# Table of density of states near the Fermi level and work function for films that contain niobium

Each of the 9 films that contain niobium below is given with its density of states near the Fermi level and work function. These were calculated with rev-vdW-DF2 in CP2K 2026.2. The structures were not relaxed with the method used here. They were relaxed with PBE first.

| crystal | crystal structure | film | DOS within 0.2 eV of the Fermi level (states/eV per atom) | work function (eV) |
|---|---|---|---|---|
| TiNbP2(100) | Imm2 | 6.6 Å | 0.98 | 4.781 |
| TaNbAsP(010) | Imm2 | 5.2 Å | 0.97 | 4.663 |
| Ta2NbSi6(001) | C222 | 6.6 Å | 0.86 | 4.553 |
| TaNbTc2(110) | – | 9 Å, Ta at the surface | 0.81 | 4.856 |
| TaNb2N3(010) | Amm2 | 5.9 Å | 0.61 | 4.458 |
| HfNbC2(11-20) | R-3m | 4.8 Å | 0.58 | 4.082 |
| Ta2NbV2C5(010) | Immm | 4.4 Å | 0.47 | 3.897 |
| TiNbSi4(110) | F222 | 8.4 Å | 0.46 | 4.481 |
| TaNbN2(010) | Pmc2_1 | 17.2 Å | 0.36 | 4.236 |

Crystals with a larger work function mostly have a higher density of states near the Fermi level too. TaNbTc2(110) and TaNbAsP(010) go against this. The work function of TaNbTc2(110) is larger, 4.856 eV against 4.663 eV. Yet its density of states near the Fermi level is lower, 0.81 states/eV per atom against 0.97 states/eV per atom.